Computed ionisation energy and mean nearest-neighbour distance of films that contain gallium

Here 17 films that contain gallium appear with their ionisation energy and mean nearest-neighbour distance, each computed with LDA using CP2K 2026.2.

| crystal | crystal structure | film | ionisation energy (eV) | mean nearest-neighbour distance (Å) |
|---|---|---|---|---|
| AlGaSbP(11-20) | R3m | 6.2 Å | 5.17 | 2.4097 |
| GaP(110) | zinc blende | 15.6 Å | 5.40 | 2.3250 |
| Ga2BSb2As(100) | Imm2 | 4.0 Å | 4.94 | 2.2056 |
| GaInP2(11-20) | R3m | 7.9 Å | 5.22 | 2.3034 |
| Ga3As2P(010) | Imm2 | 17.8 Å | 5.00 | 2.3683 |
| GaIn2N3(100) | Cmc2_1 | 5.2 Å | 5.22 | 1.9927 |
| Ga2O3(0001) | R-3c | 4.5 Å | 6.53 | 1.8203 |
| GaInSbP(11-20) | P3m1 | 8.4 Å | 4.98 | 2.4698 |
| AlGa4Sb5(100) | Imm2 | 8.7 Å | 4.72 | 2.6139 |
| GaIn2As3(100) | Imm2 | 8.4 Å | 4.98 | 2.4893 |
| GaInSeS(100) | Pmn2_1 | 7.7 Å | 5.81 | 2.3847 |
| Al2GaN3(010) | – | 14 Å, Al at the surface | 5.74 | 1.8598 |
| GaInSb2(11-20) | P3m1 | 8.9 Å | 4.90 | 2.6561 |
| AlGaCu2O4(10-10) | P-3m1 | 12.6 Å | 5.31 | 1.8545 |
| AlGa2N3(010) | Immm | 6.2 Å | 4.76 | 2.0400 |
| AlGaPN(11-20) | R3m | 5.3 Å | 5.40 | 1.9611 |
| GaN(110) | zinc blende | 11.3 Å | 6.06 | 1.9040 |

In most pairs of crystals, the one with the larger mean nearest-neighbour distance has the lower ionisation energy. Compare AlGaSbP(11-20) with AlGa2N3(010): AlGaSbP(11-20) has the larger mean nearest-neighbour distance (2.4097 Å versus 2.0400 Å) but the higher ionisation energy (5.17 eV versus 4.76 eV).